## Bulk modulus and band gap for a set of crystals of space group P3m1 that contain sulfur

The table below lists the bulk modulus and band gap of 10 crystals of space group P3m1 that contain sulfur, calculated with LDA in CP2K.

| crystal | bulk modulus (GPa) | band gap (eV) |
|---|---|---|
| CdZnS2 | 71.83 | 1.20 |
| ZnCd2S3 | 69.00 | 1.02 |
| Sn3SeS5 | 41.44 | 0.75 |
| Ga4TeSeS2 | 33.44 | 0.28 |
| ZrSeS | 40.65 | 0.27 |
| In4TeSe2S | 29.59 | 0.17 |
| Sn4Se3S5 | 39.41 | 0.15 |
| Cd3HgTe2S2 | 51.96 | 0.00 |
| Hg2SeS | 60.02 | 0.00 |
| Cd3HgTe2SeS | 50.67 | 0.00 |

Of the crystals listed, 3 contain mercury. Their mean band gap is 0.00 eV, against 0.55 eV for the remainder. In this set of crystals, band gap and bulk modulus do not appear to be related in any clear way. Band gaps calculated with LDA are usually smaller than measured ones.